### Results for point defects in crystals that contain cadmium, maximum gap near the Fermi level and change in volume per atom

With PBEsol in GPAW, the maximum gap near the Fermi level and change in volume per atom were calculated for 10 point defects in crystals that contain cadmium. The results are listed in the table.

| crystal | crystal structure | defect | max. gap near the Fermi level (eV) | change in volume (%) |
|---|---|---|---|---|
| Zn5Cd3S8 | P3m1 | 4.17% Cl | 0.8 | 1.603 |
| ZnCd3Se4 | P-43m | Ag-doped, cell of 32 atoms | 0.5 | 0.691 |
| CsCdF3 | cubic perovskite | 14.3% Al | 3.2 | -1.146 |
| CdTe | zinc blende | S-doped, cell of 32 atoms | 0.6 | -1.905 |
| CdP2 | I4_122 | Cu-doped, cell of 24 atoms | 0.6 | -3.168 |
| CdS | Imm2 | 6.25% As, +0.75% biaxial strain in the (110) plane | 0.7 | 0.393 |
| CdF2 | I4/mmm | 6.25% O, −1.2% biaxial strain in the (001) plane | 2.0 | 0.219 |
| Cd4Te3Se | R3m | P-doped, cell of 32 atoms | 0.5 | -1.058 |
| ZnCdSe2 | P-4m2 | 25% Cu | 0.7 | -4.287 |
| CdGeP2 | I-42d | As-doped, cell of 32 atoms | 0.7 | 0.763 |

Between maximum gap near the Fermi level and change in volume per atom, no clear connection appears in this table.